## Electron affinity, mean nearest-neighbour distance and ionisation energy for single layers

This table collects calculated electron affinity, mean nearest-neighbour distance and ionisation energy for 10 single layers, obtained with PBE+D3(BJ) as implemented in Quantum ESPRESSO 7.5.

| crystal | electron affinity (eV) | mean nearest-neighbour distance (Å) | ionisation energy (eV) |
|---|---|---|---|
| Sb2TeSe2 | 4.60 | 2.87 | 5.429 |
| In4Te2SeS | 4.20 | 2.67 | 5.673 |
| LaI3 | 3.64 | 3.17 | 6.794 |
| InAgCl4 | 4.52 | 2.56 | 6.558 |
| CuSiO3 | 5.81 | 1.71 | 6.159 |
| GeS2 | 4.17 | 2.25 | 5.615 |
| GaInSeS | 4.50 | 2.51 | 5.796 |
| AgI | 3.58 | 2.90 | 5.619 |
| Sb2Te2Se | 4.19 | 2.95 | 4.872 |
| BaSnF4 | 1.41 | 2.35 | 5.565 |

No clear connection between ionisation energy and electron affinity appears in these data.